Below are the formation energy and maximum atomic spin moment of 11 crystals that contain cobalt. None of these numbers are measured. They come from PBE calculations done in VASP 6.6.1. The mean atomic mass in the table is not a calculated result. It follows directly from the formula.

```
crystal	structure	formation energy (eV/atom)	max. spin moment of an atom (μB)	mean atomic mass (u)
Fe5Co3	Im-3m	-0.064	2.7	57.00
Co2Mo3C	P4_132	-0.003	1.1	69.62
Lu5Co19B6	P6/mmm	-0.375	1.6	68.65
LuCoSi	Pnma	-0.775	0.0	87.33
TiCo2Sn	Heusler	-0.377	1.1	71.11
AlInCo2Cu2	P-6m2	0.032	1.1	64.46
MgAl12Co16	I-43m	-0.215	1.4	44.52
Zr4Co7Ge6	Im-3m	-0.611	0.0	71.37
ScCoSn	Pnma	-0.474	0.0	74.20
MgCoO2	R-3m	-1.664	2.6	28.81
AlCoCu3	P2_13	-0.075	0.3	55.31
```

The mean atomic mass and the maximum atomic spin moment broadly run in opposite directions here. A higher mean atomic mass usually means a smaller maximum atomic spin moment, though not in every case. The trend does not hold everywhere. Lu5Co19B6 has a higher mean atomic mass than AlCoCu3 (68.65 u vs. 55.31 u), and still its maximum atomic spin moment (1.6 μB) is larger than that of AlCoCu3 (0.3 μB). A similar case is Fe5Co3 against MgAl12Co16. The mean atomic mass of Fe5Co3 is higher (57.00 u versus 44.52 u), but its maximum atomic spin moment of 2.7 μB is larger than the 1.4 μB of MgAl12Co16. TiCo2Sn and Zr4Co7Ge6 have nearly the same mean atomic mass (71.11 u and 71.37 u), but their maximum atomic spin moments differ clearly, at 1.1 μB and 0.0 μB.